**Computed defect formation energy and maximum gap near the Fermi level of point defects in crystals that contain aluminium**

For 15 point defects in crystals that contain aluminium, we calculated the defect formation energy and maximum gap near the Fermi level with PBE, using Quantum ESPRESSO. The results are collected in the table.

| crystal | crystal structure | defect | defect formation energy (eV) | max. gap near the Fermi level (eV) |
|---|---|---|---|---|
| Al3GaO6 | R3 | Al-on-Ga antisite, cell of 40 atoms | -2.982 | 4.7 |
| MgZnAl4O8 | F-43m | Al vacancy, cell of 27 atoms | 11.426 | 3.6 |
| AlGaO3 | Cm | Al-on-Ga antisite (6-fold site), cell of 30 atoms | -2.953 | 3.1 |
| Al2GaBN4 | Aem2 | B-on-Al antisite (site 1 of 2), cell of 32 atoms | 2.408 | 3.0 |
| GaAlN2 | P3m1 | Al-on-Ga antisite (site 2 of 3), cell of 48 atoms | -1.848 | 2.5 |
| Al2Ga2GeO8 | C2/m | Ge-on-Ga antisite, cell of 26 atoms | 2.443 | 2.4 |
| Al2GaInO6 | Cm | O vacancy (site 3 of 6), cell of 29 atoms | 3.660 | 2.4 |
| Al2GaN3 | Cm | Ga vacancy (site 2 of 2), cell of 35 atoms | 7.032 | 2.2 |
| Al2Ga3InP6 | Pm | Al vacancy (site 1 of 2), cell of 23 atoms | 4.044 | 1.5 |
| Al3Ga2InN6 | P3m1 | N vacancy (site 4 of 6), cell of 35 atoms | 2.862 | 1.0 |
| Al3InP4 | Amm2 | In vacancy, cell of 31 atoms | 3.082 | 0.8 |
| Ga3AlN4 | Cm | Al vacancy (site 1 of 2), cell of 31 atoms | 8.636 | 0.7 |
| Al2GaIn3N6 | P3m1 | N vacancy (next to 1 Al and 3 In), cell of 35 atoms | 1.588 | 0.6 |
| Al2SbAs | R3m | Sb-on-Al antisite (next to 1 As and 3 Sb), cell of 28 atoms | 2.009 | 0.4 |
| Al2GaSb3 | P3m1 | Ga-on-Sb antisite (next to 1 Al and 3 Ga), cell of 24 atoms | 1.243 | 0.3 |

Of all crystals in the table, the Al vacancy in MgZnAl4O8 has the highest defect formation energy (11.426 eV), and the Al-on-Ga antisite in Al3GaO6 has the lowest defect formation energy (-2.982 eV). The maximum gap near the Fermi level does not follow the defect formation energy in any clear way here.